# A look at the change in volume per atom and maximum gap near the Fermi level of point defects in crystals that contain oxygen

The table below lists the change in volume per atom and maximum gap near the Fermi level of 6 point defects in crystals that contain oxygen. I calculated all values with RPBE in SIESTA.

| crystal | crystal structure | defect | change in volume (%) | max. gap near the Fermi level (eV) |
|---|---|---|---|---|
| SnO2 | P4_2/mnm | V-doped, cell of 24 atoms | −2.80 | 0.587 |
| Ba2Zr7O16 | R-3 | Ta-doped, cell of 25 atoms | −1.33 | 3.687 |
| Cu2S3O12 | R-3 | Cd-doped, cell of 34 atoms | 3.29 | 4.162 |
| Zr3HfO8 | Pmm2 | Bi-doped, cell of 24 atoms | 3.68 | 3.261 |
| LiAuO | I4/mmm | 8.33% Pb | 5.24 | 0.705 |
| Na6PbO5 | I4mm | 16.7% Cd | 5.56 | 1.149 |

Here the maximum gap near the Fermi level and the change in volume per atom appear to go their own ways. Na6PbO5 with 16.7% Cd has the largest change in volume per atom here (5.56 %), while V-doped SnO2 sits at the other end with −2.80 %.